Films that contain antimony: surface energy and mean nearest-neighbour distance

In this exercise we look at 14 films that contain antimony. Their surface energy and mean nearest-neighbour distance were calculated with r2SCAN, using VASP, and are listed in the table.

```
crystal           crystal structure    film  surface energy (J/m²)  mean nearest-neighbour distance (Å)
SbO2(001)                      C2/c   9.1 Å                   1.77                               1.9995
NaSbO2(001)                    C2/c  10.9 Å                   0.48                               2.0491
B3SbAs2(010)                   Imm2  20.9 Å                   1.62                               2.0975
B3Sb2As(100)                   Imm2   5.4 Å                   1.33                               2.1187
Al4SbAsP2(11-20)                R3m  10.1 Å                   0.75                               2.3932
TiCoSb(110)            half-Heusler   6.2 Å                   1.94                               2.4436
TaFeSb(110)            half-Heusler   8.3 Å                   2.21                               2.4583
GaIn2SbAs2(010)                Imm2  19.3 Å                   0.59                               2.5568
GaIn3Sb2As2(010)                 Cm   4.4 Å                   0.42                               2.5657
AlIn2SbAs2(100)                Imm2   6.5 Å                   0.61                               2.5903
KSbS2(001)                     C2/c  14.6 Å                   0.17                               2.6141
Al2InSb3(11-20)                P3m1   4.4 Å                   0.46                               2.6536
GaSb(100)                     I-4m2   8.2 Å                   0.45                               2.7980
KCdSb(100)                   P4/nmm  14.4 Å                   0.36                               3.1111
```

A larger mean nearest-neighbour distance mostly goes with a lower surface energy in this table. Against this tendency, TaFeSb(110) has a larger mean nearest-neighbour distance than NaSbO2(001) (2.4583 Å against 2.0491 Å) and still a higher surface energy (2.21 J/m² against 0.48 J/m²).